The table below collects the calculated minimum optical phonon frequency and elastic constant C11 of 18 crystals of four elements, obtained with r2SCAN in VASP.

```
crystal     structure  min. optical phonon at Γ (cm⁻¹)  C11 (GPa)
GaIn2Sb2P       I-4m2                            46.26       98.5
MgCd2Te2Se       P3m1                            27.62       66.1
MgAl4CdO8       F-43m                           175.16      269.2
Cu2HgSiS4       I-42m                            44.62      109.6
KMg4As2P       P4/mmm                            44.45       93.4
AlIn2AsP2        P3m1                            47.71      126.2
RbMg4As2P      P4/mmm                            42.75       91.3
Ba2ZrTiO6       Fm-3m                           120.43      316.6
Al3SbAsP         P3m1                            59.09      132.7
GaB2PN2         I-4m2                           193.75      459.6
CdHg2Te2Se       P3m1                            19.92       64.9
AlHgSbSe          R3m                            28.13       82.5
AlBSbP           P3m1                            93.96      190.7
NbPbAsO6         P312                           −43.27      246.7
AlCdSbSe          R3m                            44.67       89.0
In4SbAs2P       P-42m                            51.08       78.2
CsMg4As2P      P4/mmm                            44.47       88.6
Ca6SiBiN2       Fm-3m                            61.07      122.5
```

- Between NbPbAsO6 and GaB2PN2 lies the full spread in minimum optical phonon frequency, from −43.27 cm⁻¹ to 193.75 cm⁻¹.
- A higher elastic constant C11 is, for the most part, accompanied by a higher minimum optical phonon frequency.
- One exception is NbPbAsO6: its elastic constant C11 is higher than that of In4SbAs2P (246.7 GPa against 78.2 GPa), yet its minimum optical phonon frequency, −43.27 cm⁻¹, is lower than that of In4SbAs2P, 51.08 cm⁻¹.
- In the series KMg4As2P 44.45 cm⁻¹, RbMg4As2P 42.75 cm⁻¹, CsMg4As2P 44.47 cm⁻¹, the minimum optical phonon frequency follows no steady direction.

Negative values in the phonon table are the conventional way of listing imaginary frequencies. Where they occur, the structure is not stable in the form given.